The table lists 16 manganese vacancies with their maximum atomic spin moment, maximum shift of a host atom and outward shift of the neighbours. We calculated these values with PBEsol, using the unnamed plane-wave code.

```
crystal      crystal structure                                                defect  max. spin moment of an atom (μB)  max. shift of a host atom (Å)  mean outward shift of neighbours (Å)
K6MnO4                  P6_3mc                          Mn vacancy, cell of 43 atoms                               3.5                           1.33                                 0.425
MnInO3                P6_3/mmc                          Mn vacancy, cell of 29 atoms                               2.9                           0.41                                 0.289
Mn2O3                     Ia-3            Mn vacancy (site 1 of 2), cell of 39 atoms                               3.3                           0.37                                 0.313
Mn2ZnO6                  P-31m                          Mn vacancy, cell of 26 atoms                               1.7                           0.29                                 0.118
Li2MnN2                  P-3m1                          Mn vacancy, cell of 44 atoms                               2.4                           0.29                                 0.170
MnCrO4                    Cmmm                          Mn vacancy, cell of 23 atoms                               2.1                           0.27                                 0.208
Y2Mn2O7                  Fd-3m                          Mn vacancy, cell of 43 atoms                               2.4                           0.23                                 0.184
CsMn2P2                 I4/mmm                          Mn vacancy, cell of 24 atoms                               1.7                           0.19                                -0.133
MnCr2O4                 spinel            Mn vacancy (site 2 of 2), cell of 27 atoms                               3.8                           0.10                                 0.104
MnCo4Ni3                 P-4m2                          Mn vacancy, cell of 31 atoms                               2.8                           0.09                                -0.048
Mn3Ni2PtSb3               P3m1           Mn vacancy (next to 4 Ni), cell of 35 atoms                               3.5                           0.08                                 0.075
Ti3Mn8Al                  P3m1            Mn vacancy (site 1 of 4), cell of 35 atoms                               1.4                           0.07                                -0.066
MnSe2                     Pa-3                          Mn vacancy, cell of 23 atoms                               1.3                           0.07                                 0.066
Mn2Fe2Co                  I4mm  Mn vacancy (next to 4 Co and 4 Fe), cell of 24 atoms                               2.4                           0.04                                -0.034
MnCuSb                   I-4m2                          Mn vacancy, cell of 23 atoms                               3.8                           0.03                                -0.033
MnPt7                    Fm-3m                          Mn vacancy, cell of 31 atoms                               4.0                           0.02                                -0.022
```

At 0.425 Å, the Mn vacancy in K6MnO4 shows the largest outward shift of the neighbours of the set. The Mn vacancy in CsMn2P2 shows the smallest, with -0.133 Å. In most cases, the crystals with a larger outward shift of the neighbours also have a larger maximum shift of a host atom. An exception appears for the Mn vacancy in MnPt7 and the Mn vacancy in CsMn2P2. Their outward shifts of the neighbours are -0.022 Å and -0.133 Å, so the outward shift of the neighbours of the Mn vacancy in MnPt7 is larger. Their maximum shifts of a host atom are 0.02 Å and 0.19 Å, so the maximum shift of a host atom of the Mn vacancy in MnPt7 is smaller.